# Crystals of space group P4mm that contain ruthenium: bulk modulus, elastic constant C13 and elastic constant C33

I calculated the bulk modulus, elastic constant C13 and elastic constant C33 of 12 crystals of space group P4mm that contain ruthenium with PET-OMat-S, using UPET, and the table lists the results.

| crystal | bulk modulus (GPa) | C13 (GPa) | C33 (GPa) |
|---|---|---|---|
| TiTaCo3Ru3 | 221.7 | 193.29 | 304.00 |
| TaNbRu2 | 219.2 | 186.24 | 300.02 |
| Ni3Pt2Ru3 | 238.8 | 183.30 | 323.65 |
| Ta3Nb4Ru7 | 219.7 | 183.01 | 298.28 |
| NbAlRhRu | 205.5 | 180.79 | 271.34 |
| TaIrRuGe | 233.1 | 163.15 | 382.54 |
| Nb2CuRu | 192.2 | 158.40 | 261.55 |
| CoNi2RuSi8 | 151.1 | 137.43 | 196.75 |
| TiAlIrRu | 213.5 | 132.13 | 391.89 |
| Ti2Al3AgRu4 | 156.2 | 125.48 | 163.99 |
| Ti2Al3RhRu4 | 196.8 | 121.01 | 352.44 |
| Ti3Al3RhRu5 | 197.0 | 119.85 | 353.49 |

The highest bulk modulus in the table belongs to Ni3Pt2Ru3 (238.8 GPa), the lowest to CoNi2RuSi8 (151.1 GPa). Where one crystal has a higher bulk modulus than another, its elastic constant C13 is usually higher too. The elastic constant C13 of Ti3Al3RhRu5 is lower than that of CoNi2RuSi8 (119.85 GPa against 137.43 GPa), even though Ti3Al3RhRu5 has the higher bulk modulus (197.0 GPa against 151.1 GPa).